### Crystals of space group P2/m that contain oxygen compared by mean nearest-neighbour distance, lattice parameter b and lattice parameter c

For 8 crystals of space group P2/m that contain oxygen we calculated the mean nearest-neighbour distance, lattice parameter b and lattice parameter c with SevenNet-0+D3(BJ), using SevenNet. The results are collected in the table below.

<table>
<tr><th>crystal</th><th>mean nearest-neighbour distance (Å)</th><th>b (Å)</th><th>c (Å)</th></tr>
<tr><td>AlInCu2O4</td><td>1.898</td><td>3.0611</td><td>6.014</td></tr>
<tr><td>CaCdH4O4</td><td>1.247</td><td>3.5766</td><td>6.157</td></tr>
<tr><td>Nb2O5</td><td>1.938</td><td>3.8877</td><td>6.809</td></tr>
<tr><td>MgZn2O3</td><td>2.127</td><td>3.0259</td><td>7.399</td></tr>
<tr><td>Mg4ZnCdO6</td><td>2.121</td><td>3.0499</td><td>7.525</td></tr>
<tr><td>HfTi3O8</td><td>1.980</td><td>3.0331</td><td>9.333</td></tr>
<tr><td>BaSrTl4O4</td><td>2.593</td><td>3.6800</td><td>9.514</td></tr>
<tr><td>ZrHf2TiO8</td><td>2.039</td><td>3.1785</td><td>9.590</td></tr>
</table>

The lattice parameter c spans a range from 6.014 Å for AlInCu2O4 up to 9.590 Å for ZrHf2TiO8. In most rows, a larger lattice parameter c is paired with a larger mean nearest-neighbour distance. Treat this as a tendency, not a rule. A counterexample: HfTi3O8 (lattice parameter c 9.333 Å, mean nearest-neighbour distance 1.980 Å) and MgZn2O3 (lattice parameter c 7.399 Å, mean nearest-neighbour distance 2.127 Å). The lattice parameter c of HfTi3O8 is larger, yet its mean nearest-neighbour distance is smaller. BaSrTl4O4 and ZrHf2TiO8 have nearly the same lattice parameter c (9.514 Å and 9.590 Å), but clearly different mean nearest-neighbour distance: 2.593 Å against 2.039 Å.